The table covers 12 single layers. Its columns give the mean nearest-neighbour distance and work function, computed with PBEsol in GPAW.

<table>
<tr><th>crystal</th><th>mean nearest-neighbour distance (Å)</th><th>work function (eV)</th></tr>
<tr><td>TaMoO4</td><td>2.038</td><td>7.309</td></tr>
<tr><td>Mn2FeO6</td><td>1.894</td><td>7.164</td></tr>
<tr><td>TiMoS4</td><td>2.393</td><td>6.163</td></tr>
<tr><td>IrRuCl6</td><td>2.334</td><td>5.816</td></tr>
<tr><td>VSeS</td><td>2.381</td><td>5.702</td></tr>
<tr><td>TaWSe2S2</td><td>2.456</td><td>5.615</td></tr>
<tr><td>Ta3MoSe5S3</td><td>2.480</td><td>5.599</td></tr>
<tr><td>Ta2CS2</td><td>2.320</td><td>5.511</td></tr>
<tr><td>FeI2</td><td>2.775</td><td>4.834</td></tr>
<tr><td>ZrTaMoTe6</td><td>2.762</td><td>4.679</td></tr>
<tr><td>TaCrTe4</td><td>2.683</td><td>4.635</td></tr>
<tr><td>Re3Se2S4</td><td>2.395</td><td>4.256</td></tr>
</table>

The mean nearest-neighbour distance ranges from 1.894 Å for Mn2FeO6 to 2.775 Å for FeI2. Crystals with a larger mean nearest-neighbour distance tend to have a smaller work function. The rule is not strict. TiMoS4 and Ta2CS2 break the pattern. With 2.393 Å against 2.320 Å, TiMoS4 has the larger mean nearest-neighbour distance. Its work function of 6.163 eV is larger than the 5.511 eV of Ta2CS2. TiMoS4 and Re3Se2S4 have almost the same mean nearest-neighbour distance: 2.393 Å and 2.395 Å. Their work function differs clearly, 6.163 eV against 4.256 eV.